Computed data for crystals of space group C2: band gaps

The table lists the calculated band gaps of 8 crystals of space group C2, obtained with AM05 in VASP. The calculations use structures previously relaxed with PBE. Mean atomic masses are obtained from the formulas alone and are not results of the calculations.

| crystal | mean atomic mass (u) | band gap (eV) |
|---|---|---|
| Si2GeO6 | 25 | 4.4 |
| SiGeO4 | 27 | 4.0 |
| Li4AlGa2InO8 | 27 | 2.8 |
| Ge4Se5S3 | 65 | 1.8 |
| Pb4Te2SeS | 149 | 0.6 |
| MgZn3Cd2O6 | 45 | 0.6 |
| TaNbP2 | 84 | 0.0 |
| Nb4AsP3 | 67 | 0.0 |

The crystals with a higher mean atomic mass mostly have a smaller band gap. One exception is Pb4Te2SeS, whose mean atomic mass (149 u) is higher than that of Nb4AsP3 (67 u) while its band gap (0.6 eV) is larger than that of Nb4AsP3 (0.0 eV). The 3 crystals that contain germanium have a mean band gap of 3.4 eV, the others one of 0.8 eV.